For 12 crystals of three elements, the minimum optical phonon frequency and band gap were calculated with PBEsol+U using VASP. The results are collected in the following table.

| crystal | structure | min. optical phonon at Γ (cm⁻¹) | band gap (eV) |
|---|---|---|---|
| NbFeSb | half-Heusler | 209 | 0.53 |
| CaMoN2 | P6_3/mmc | 118 | 0.00 |
| LaCuO2 | R-3m | 116 | 3.11 |
| SrMoO3 | cubic perovskite | 104 | 0.00 |
| VCu3Se4 | P-43m | 64 | 1.14 |
| VCu3Te4 | P-43m | 55 | 0.67 |
| ZnPbTe2 | P-4m2 | 34 | 0.25 |
| MoPbO3 | cubic perovskite | 33 | 0.00 |
| CaMoO3 | cubic perovskite | -73 | 0.00 |
| HgSO4 | F-43m | -147 | 1.74 |
| ZnCdO2 | P4/mmm | -170 | 0.00 |
| WMoO6 | Fm-3m | -329 | 0.33 |

The 3 crystals that contain copper have a mean band gap of 1.64 eV, the remaining ones a mean of 0.32 eV. The band gap and the minimum optical phonon frequency do not appear to be related in any clear way here.

Where a phonon frequency appears with a minus sign in the table, it represents an imaginary mode. The structure in question is therefore not stable in this arrangement.